Calculations with r2SCAN in VASP 6.6.1 have now been completed for 7 crystals of space group F-43m that contain cadmium, and the table presents the resulting band gaps. The structures used here were relaxed beforehand with PBEsol. The mean atomic mass is given by the composition and is therefore independent of the calculations reported here.

| crystal | band gap (eV) | mean atomic mass (u) |
|---|---|---|
| ZnIn4CdO8 | 1.73 | 55 |
| ZnCdRh4O8 | 1.21 | 51 |
| Cd4SiSnO8 | 1.16 | 52 |
| TaCdSbO6 | 0.82 | 57 |
| SrLaCd4 | 0.00 | 113 |
| BaLaCd4 | 0.00 | 121 |
| Lu4CdPt | 0.00 | 168 |

The 4 crystals that contain oxygen have a mean band gap of 1.23 eV, compared with 0.00 eV for the others. The table shows a tendency for the mean atomic mass to decrease as the band gap increases, though not without exceptions. This does not hold for ZnIn4CdO8 and ZnCdRh4O8. The band gap is 1.73 eV for ZnIn4CdO8 and 1.21 eV for ZnCdRh4O8, while the mean atomic mass is 55 u and 51 u, so the mean atomic mass of ZnIn4CdO8 is higher.